### Table of band gap and volume per atom for crystals of space group I-42m that contain tellurium

Here we list band gap and volume per atom for 10 crystals of space group I-42m that contain tellurium. The calculations used PBE and were run in VASP. Unlike the other values, the mean atomic mass does not come from the calculations. It is fixed by the formula.

```
crystal     band gap (eV)  volume per atom (Å³)  mean atomic mass (u)
ZnCu2GeTe4          0.000                28.134                    97
MnCu2SnTe4          0.000                29.852                   101
Tl2CdGeTe4          0.405                33.489                   138
CdCu2SiTe4          0.288                28.821                    97
CoCu2SiTe4          0.000                26.274                    91
NaMn2InTe4          1.086                34.704                    95
TiCdCu2Te4          0.304                29.661                   100
In2CdTe4            0.546                37.054                   122
MgZnCd2Te4          1.091                34.022                   103
GaInAg2Te4          0.000                33.298                   114
```

Sorting by volume per atom roughly sorts by band gap too. Crystals with a larger volume per atom mostly have a larger band gap. The trend does not hold for GaInAg2Te4 and CdCu2SiTe4. Volume per atom: 33.298 Å³ for GaInAg2Te4, 28.821 Å³ for CdCu2SiTe4. Band gap: 0.000 eV for GaInAg2Te4, 0.288 eV for CdCu2SiTe4. So GaInAg2Te4 has the larger volume per atom, but its band gap is smaller. In2CdTe4 and MgZnCd2Te4 are another exception. In2CdTe4 has the larger volume per atom (37.054 Å³ against 34.022 Å³), but its band gap is smaller: 0.546 eV against 1.091 eV. 5 crystals in the table contain copper. Their mean band gap is 0.118 eV, against 0.626 eV for the rest. Not all of these crystals may be possible to make. Calculations of this kind do not show this. Some exist only on paper.